**Films with (001) faces that contain silicon, computed work function and density of states near the Fermi level**

8 films with (001) faces that contain silicon are listed below with their work function and density of states near the Fermi level. All values were calculated with LDA in CP2K. The crystal structures were relaxed beforehand with PBE.

\begin{tabular}{lrrrr}
\hline
crystal & crystal structure & film & work function (eV) & DOS within 0.2 eV of the Fermi level (states/eV per atom) \\
\hline
ZrSi2(001) & Cmcm & 9.2 Å & 4.6 & 0.383 \\
TiMo2Si6(001) & C222 & 19.5 Å & 4.7 & 0.439 \\
TiSi2(001) & Cmcm & 7.2 Å & 4.6 & 0.462 \\
TiSiGe(001) & P2/c & 9.1 Å & 4.8 & 0.593 \\
NiSi(001) & Pnma & 5.6 Å & 4.4 & 0.611 \\
Ti2MoSi6(001) & C222 & 13.0 Å & 4.0 & 0.611 \\
MnSi(001) & P2\_13 & 6.8 Å & 4.3 & 0.651 \\
TiSi(001) & Pnma & 10.0 Å & 4.2 & 0.862 \\
\hline
\end{tabular}

Range of the work function: from 4.0 eV for Ti2MoSi6(001) to 4.8 eV for TiSiGe(001). A larger work function mostly goes with a lower density of states near the Fermi level in this table. One case against the trend: for TiSiGe(001) the work function is 4.8 eV and the density of states near the Fermi level is 0.593 states/eV per atom, for ZrSi2(001) the work function is 4.6 eV and the density of states near the Fermi level is 0.383 states/eV per atom. The larger work function here comes with the higher density of states near the Fermi level.